The density and volume per atom given here for 12 crystals that contain germanium are computed values. They come from HISS calculations carried out with the unnamed plane-wave code. The mean atomic mass in the table comes from the formula alone. No calculation was needed for it.

```
crystal,structure,density (g/cm³),volume per atom (Å³),mean atomic mass (u)
Pd3Ge,I4/mcm,11.0,14.73,98
RuGe,Pnma,10.1,14.30,87
FeCoRuGe,P3m1,9.6,12.45,72
Ni3Ge,Cu3Au type,9.6,10.80,62
NiGe,Pnma,8.4,12.94,66
LiNi2Ge,Heusler,7.5,10.88,49
TiNiGe,half-Heusler,6.9,14.46,60
CdCu2GeTe4,I-42m,6.0,28.53,103
CdCuAgGeTe4,I-4,6.0,30.16,108
TiNbSi3Ge,C2,5.7,14.38,50
ZnCu2GeSe4,I-42m,5.5,21.78,73
Zr2SiGeO8,I-4m2,5.1,11.18,34
```

The volume per atom of CdCuAgGeTe4 is the largest in this set, at 30.16 Å³. At the other end, Ni3Ge has a volume per atom of 10.80 Å³. In this table, volume per atom and mean atomic mass mostly rise together. A few crystals may depart from this. Compare TiNiGe with FeCoRuGe. The volume per atom is 14.46 Å³ for TiNiGe and 12.45 Å³ for FeCoRuGe. The mean atomic mass, however, is 60 u for TiNiGe and 72 u for FeCoRuGe, so that of TiNiGe is lower. The mean volume per atom is 26.82 Å³ for the 3 crystals that contain copper. It is 12.90 Å³ for all other crystals listed. Pd3Ge and TiNiGe have nearly the same volume per atom, at 14.73 Å³ and 14.46 Å³. Their mean atomic masses differ clearly, at 98 u and 60 u. Calculations of this kind do not show whether all of these crystals can be made. Some of them exist only on paper.